This entry holds the mean nearest-neighbour distance, formation energy and density of 11 crystals that contain sulfur, as calculated with PBE+D3(BJ) in the unnamed code. The mean atomic mass column comes from the formulas, not from the calculations.

| crystal | structure | mean atomic mass (u) | mean nearest-neighbour distance (Å) | formation energy (eV/atom) | density (g/cm³) |
|---|---|---|---|---|---|
| Re4Se3S5 | P3m1 | 95.2 | 2.4396 | -0.289 | 9.0 |
| W2TeS3 | Pmn2_1 | 98.6 | 2.4579 | -0.716 | 8.5 |
| HfReSe2S2 | P3m1 | 97.8 | 2.5075 | -0.761 | 7.9 |
| MoTeS | P6_3mc | 85.2 | 2.5157 | -0.599 | 7.0 |
| InBi2SbTe4S2 | Pm | 122.9 | 2.8815 | -0.308 | 6.9 |
| Bi4SeS5 | Pm | 107.5 | 2.7857 | -0.473 | 6.9 |
| Hf4Se3S5 | Cm | 92.6 | 2.5697 | -1.554 | 6.8 |
| WMoS4 | Pm | 68.0 | 2.4018 | -0.991 | 6.5 |
| ZrTaTeS3 | P3m1 | 82.7 | 2.5700 | -1.113 | 6.5 |
| TaMoS4 | P-6m2 | 67.5 | 2.4332 | -1.084 | 6.2 |
| VWS4 | P-6m2 | 60.5 | 2.3738 | -0.983 | 5.9 |

There is a tendency for mean nearest-neighbour distance and mean atomic mass to go up together, with some exceptions. For ZrTaTeS3 and W2TeS3 the order is different: ZrTaTeS3 has the larger mean nearest-neighbour distance (2.5700 Å versus 2.4579 Å), while its mean atomic mass (82.7 u) is lower than that of W2TeS3 (98.6 u).

Comparing MoTeS with Re4Se3S5 gives one more exception. The mean atomic mass of MoTeS is lower than that of Re4Se3S5 (85.2 u and 95.2 u), even though MoTeS has the larger mean nearest-neighbour distance (2.5157 Å and 2.4396 Å). The mean nearest-neighbour distance hardly separates Re4Se3S5 (2.4396 Å) from TaMoS4 (2.4332 Å), while the mean atomic mass does: 95.2 u compared with 67.5 u. InBi2SbTe4S2 has the largest mean nearest-neighbour distance here, at 2.8815 Å, and VWS4 the smallest, at 2.3738 Å. These results say nothing about whether every one of these crystals can actually be made, and some are known only from calculations.